Computed maximum zone-centre phonon frequencies without LO shift across crystals that contain sodium

For 20 crystals that contain sodium we calculated the maximum zone-centre phonon frequencies without LO shift with PET-OMAD-S in UPET, and the results are in the table below. The mean atomic mass is not a calculated result. It follows directly from the formula.

```
crystal       structure  max. phonon at Γ, no LO shift (cm⁻¹)  mean atomic mass (u)
NaSeCN              R3m                               2033.16                  32.0
Na2MoSnO6           R-3                                859.24                  35.7
Na6BiP            P-6m2                                213.71                  47.2
NaHg2       cubic Laves                                136.84                 141.4
Cs5NaSe3          P-62m                                226.17                 102.7
NaLiBr2          P4/mmm                                319.43                  47.4
NaFeAs           P4/nmm                                304.38                  51.3
NaHg3        Cu3Au type                                148.79                 156.2
NaS               P-62m                                463.05                  27.5
Na2HgSn           F-43m                                174.73                  91.3
Rb2NaRhF6         Fm-3m                                536.78                  41.1
NaCdC12          P6/mmm                               1467.18                  20.0
CsNaYTlCl6        F-43m                                291.33                  66.2
Na6SiTe            Pmmm                                244.43                  36.7
Na3LiBr4          P-43m                                282.48                  49.4
NaCaI3             Pnma                                212.26                  88.8
Na6SeC             Pmmm                                307.13                  28.6
Na2Cu2TeSe         P4mm                                180.89                  63.3
Na3AsSe4          I-43m                                272.81                  57.5
NaSn             P4/mmm                                168.78                  70.8
```

There is a rough trend that the maximum zone-centre phonon frequency without LO shift is lower where the mean atomic mass is higher. CsNaYTlCl6 and Na6BiP do not follow this. The mean atomic mass of CsNaYTlCl6 is higher (66.2 u versus 47.2 u), but its maximum zone-centre phonon frequency without LO shift of 291.33 cm⁻¹ is higher than the 213.71 cm⁻¹ of Na6BiP. The highest maximum zone-centre phonon frequency without LO shift in the table belongs to NaSeCN (2033.16 cm⁻¹), the lowest maximum zone-centre phonon frequency without LO shift to NaHg2 (136.84 cm⁻¹).